Band gaps in a set of crystals of three elements

Using GPAW at the HSE06@PBE level, I obtained the band gaps for 16 crystals of three elements, as tabulated below. The structures used here had been relaxed beforehand with PBE, a different method. Unlike the other columns, the mean atomic mass requires no calculation and is derived from the formula alone.

| crystal | structure | mean atomic mass (u) | band gap (eV) |
|---|---|---|---|
| Sn3Pb4Te7 | C2/m | 148 | 0.647 |
| Ga2PCl | Pmn2_1 | 51 | 0.654 |
| Si3GeC2 | C222_1 | 30 | 1.004 |
| Na3Li3As2 | P3m1 | 30 | 1.305 |
| AlIn3N4 | P-43m | 53 | 1.325 |
| AlIn2N3 | I-4m2 | 50 | 1.349 |
| Zn3CdSe4 | Amm2 | 78 | 1.758 |
| Zn3HgS4 | Cm | 66 | 2.109 |
| B6PN5 | Cm | 14 | 2.335 |
| GeSnC14 | Amm2 | 22 | 2.871 |
| Hf2SiN4 | Cc | 63 | 3.558 |
| Ba2I2O | Cmmm | 109 | 3.618 |
| NaTlCl2 | R-3m | 75 | 4.091 |
| NaHO | Cmcm | 13 | 4.580 |
| Na3HF2 | C2/m | 18 | 5.341 |
| SrHfO3 | cubic perovskite | 63 | 5.524 |

No consistent trend links the band gap to the mean atomic mass among these crystals. A nearly identical band gap (0.647 eV for Sn3Pb4Te7, 0.654 eV for Ga2PCl) does not imply a similar mean atomic mass: the values are 148 u and 51 u. Averaged over the 3 crystals that contain oxygen, the band gap is 4.574 eV. The remaining crystals average 2.181 eV. In terms of band gap, SrHfO3 (5.524 eV) and Sn3Pb4Te7 (0.647 eV) mark the two ends of the set.